Crystals of three elements: longitudinal speed of sound, elastic constant C11 and shear modulus

The table lists the longitudinal speed of sound, elastic constant C11 and shear modulus of 11 crystals of three elements, calculated with PBEsol in VASP.

```
crystal     structure  longitudinal speed of sound (km/s)  C11 (GPa)  shear modulus (GPa)
VAlFe2        Heusler                                7.88      445.6                147.3
Mn2MoSi       Heusler                                7.41      454.0                127.7
LiTaO2       P6_3/mmc                                5.81      478.8                115.4
V2GaC            R-3m                                6.92      346.3                 97.1
NbRuAs   half-Heusler                                5.86      279.6                 71.5
AlCuPt           P3m1                                4.65      235.0                 58.8
Ca3AsN          Pm-3m                                6.48      152.0                 55.5
SiGe4Sn          P3m1                                4.84      119.8                 40.1
SnPbTe2          R-3m                                3.37       83.4                 29.4
CsSnAs         P6_3mc                                3.04       47.6                 16.0
Mg4Se3S         P-43m                                4.87       62.1                 15.8
```

The elastic constant C11 is highest for LiTaO2 and lowest for CsSnAs, at 478.8 GPa and 47.6 GPa. The shear modulus mostly follows the elastic constant C11, being higher in crystals whose elastic constant C11 is higher. LiTaO2 and VAlFe2 run against the tendency. LiTaO2 has the higher elastic constant C11, 478.8 GPa against 445.6 GPa, yet the lower shear modulus, 115.4 GPa against 147.3 GPa. Mean elastic constant C11: 83.6 GPa for the 3 crystals that contain tin, 306.7 GPa for the rest.